In the following table, 6 films with (10-10) faces are compared by their band gap, electron affinity and ionisation energy. These values come from calculations with HSE06@PBE in GPAW. The crystal structures used here had been relaxed beforehand with a different method, r2SCAN.

| crystal | crystal structure | film | band gap (eV) | electron affinity (eV) | ionisation energy (eV) |
|---|---|---|---|---|---|
| SiGe(10-10) | P6_3mc | 10.2 Å, H-capped | 1.4 | 3.4 | 4.7 |
| AlAs(10-10) | wurtzite | 14.0 Å | 2.2 | 3.5 | 5.7 |
| ZnS(10-10) | P6_3mc | 7.7 Å | 2.1 | 3.8 | 5.8 |
| MgTe(10-10) | P6_422 | 14.2 Å | 2.4 | 3.7 | 6.1 |
| ZnSe(10-10) | P6_3mc | 10.3 Å | 2.4 | 3.8 | 6.2 |
| AlN(10-10) | wurtzite | 13.5 Å | 4.0 | 2.5 | 6.6 |

The band gap and the electron affinity do not seem to be related in any clear way for these crystals.